## Crystals of space group Pmm2: computed formation energy, mean nearest-neighbour distance, density of states near the Fermi level and density

For 9 crystals of space group Pmm2, the formation energy, mean nearest-neighbour distance, density of states near the Fermi level and density were computed with PBEsol in VASP. The table shows them.

```
crystal     formation energy (eV/atom)  mean nearest-neighbour distance (Å)  DOS within 0.2 eV of the Fermi level (states/eV per atom)  density (g/cm³)
MoGeSnC                         0.6581                                 2.16                                                        0.5            6.586
ZrHfTi2Si4                     -0.6071                                 2.60                                                        0.4            6.182
HfTiV2N4                       -1.5465                                 2.06                                                        0.6            8.402
TiNbPb2O6                      -2.2749                                 2.10                                                        0.2            8.534
Zn3Ga2Pt3                      -0.3839                                 2.64                                                        0.3           13.182
Ti3WSi4                        -0.4696                                 2.61                                                        0.5            6.303
GaIn3Bi3As                      0.0289                                 2.77                                                        0.1            6.864
Cu4Ag3Rh                        0.1281                                 2.60                                                        0.5           10.332
B4AsN3                         -0.4984                                 1.65                                                        0.0            4.407
```

HfTiV2N4 has the highest density of states near the Fermi level in the table (0.6 states/eV per atom). The lowest density of states near the Fermi level belongs to B4AsN3 (0.0 states/eV per atom). In this table the density and the density of states near the Fermi level show no clear relation. For HfTiV2N4 and TiNbPb2O6, the density hardly differs (8.402 g/cm³, 8.534 g/cm³), while the density of states near the Fermi level does (0.6 states/eV per atom, 0.2 states/eV per atom).